Elastic constant C44 and band gap in a set of crystals of space group I-4m2

Calculations with r2SCAN in VASP provide the elastic constant C44 and band gap of 7 crystals of space group I-4m2, which are given in the table below.

\begin{tabular}{lrr}
\hline
crystal & C44 (GPa) & band gap (eV) \\
\hline
In2CuBiSe2 & 24.17 & 0.000 \\
In3SbAs2 & 32.24 & 0.000 \\
In2CuAsSe2 & 33.27 & 0.000 \\
AlIn4Sb5 & 31.23 & 0.364 \\
Ga3SbAs2 & 48.38 & 0.424 \\
Al2GaSb3 & 41.68 & 1.044 \\
AlGa2As3 & 57.97 & 1.361 \\
\hline
\end{tabular}

Averaged over the 4 crystals that contain indium, the band gap is 0.091 eV. For the remaining crystals the mean is 0.943 eV. As the band gap increases, the elastic constant C44 mostly increases too. An exception is AlIn4Sb5. Its band gap of 0.364 eV exceeds the 0.000 eV of In2CuAsSe2, but its elastic constant C44, 31.23 GPa, is lower than that of In2CuAsSe2, 33.27 GPa.